# Crystals that contain chlorine: mean nearest-neighbour distance, band gap, effective hole mass and density

Calculations with PBE+D3(BJ) in VASP gave the mean nearest-neighbour distance, band gap, effective hole mass and density listed here. The table holds 15 crystals that contain chlorine.

| crystal | mean nearest-neighbour distance (Å) | band gap (eV) | hole mass (mₑ) | density (g/cm³) |
|---|---|---|---|---|
| HfNCl (R-3m) | 2.31 | 2.183 | 1.00 | 7.5 |
| Bi4S4Br3Cl (Pm) | 2.76 | 1.865 | 0.83 | 6.5 |
| Ir2Br5Cl (Amm2) | 2.46 | 1.163 | 2.84 | 6.2 |
| Bi4S4BrCl3 (Pm) | 2.74 | 1.822 | 0.73 | 6.2 |
| Cd2Hg2I5Cl3 (Pmm2) | 2.70 | 1.200 | 0.79 | 5.4 |
| CuAgCl2 (P-4m2) | 2.53 | 0.499 | 2.72 | 5.2 |
| Sb2Br5Cl (Amm2) | 2.78 | 2.827 | 1.37 | 4.1 |
| Rb2CdI3Cl (Immm) | 3.06 | 1.859 | 1.37 | 4.1 |
| CsPbCl3 (cubic perovskite) | 3.06 | 2.052 | 0.20 | 4.1 |
| Mg3Ga2Cl2O5 (I4/mmm) | 2.14 | 1.689 | 1.32 | 3.8 |
| Rb2CdICl3 (Immm) | 2.83 | 2.353 | 0.64 | 3.4 |
| Li4I3Cl (P3m1) | 2.56 | 4.392 | 1.10 | 3.3 |
| Mg2CdCl6 (P-31m) | 2.53 | 4.221 | 1.74 | 3.0 |
| CaClF (P3m1) | 2.50 | 4.696 | 2.34 | 2.6 |
| ScCl3 (R-3) | 2.49 | 3.644 | 1.52 | 2.5 |

Crystals with a higher density mostly have a smaller band gap. Compare HfNCl with CuAgCl2. HfNCl has the higher density: 7.5 g/cm³ against 5.2 g/cm³. Its band gap is larger, though: 2.183 eV against 0.499 eV. The band gap ranges from 0.499 eV for CuAgCl2 to 4.696 eV for CaClF.